## Computed change in volume per atom and distance to the site's neighbours of point defects in crystals that contain tellurium

We calculated change in volume per atom and distance to the site's neighbours for 10 point defects in crystals that contain tellurium. The method was MACE-MPA-0, and the program was MACE.

| crystal | crystal structure | defect | change in volume (%) | mean distance to neighbours (Å) |
|---|---|---|---|---|
| PdTe | NiAs type | 6.25% Bi | 3.2 | 3.0747 |
| AuGe2SbTe5 | P3m1 | I-doped, cell of 36 atoms | 1.4 | 3.1744 |
| RuTe2 | Pa-3 | Bi-doped, cell of 24 atoms | 1.2 | 2.7958 |
| Ge2TeSe | Cm | 25% Bi, −1% biaxial strain in the (010) plane | 0.8 | 2.9588 |
| Cd3TeSe2 | P3m1 | Sb-doped, cell of 24 atoms | 0.0 | 2.7851 |
| ZnTe | zinc blende | 12.5% Ga | −0.4 | 2.7199 |
| Cd2TeS | P3m1 | Mn-doped, +3% biaxial strain in the (0001) plane, cell of 36 atoms | −0.4 | 2.6011 |
| Ge2TeS | Pm | Al-doped, +0.8% biaxial strain in the (001) plane, cell of 32 atoms | −0.6 | 2.3154 |
| Sn3Te2Se | P-3m1 | As-doped, cell of 24 atoms | −1.1 | 2.9625 |
| LaTeCl | Pnma | 25% Br | −2.6 | 3.5673 |

LaTeCl with 25% Br has the largest distance to the site's neighbours in the table, at 3.5673 Å. Al-doped Ge2TeS has the smallest, at 2.3154 Å. The change in volume per atom and the distance to the site's neighbours show no clear relation in this table.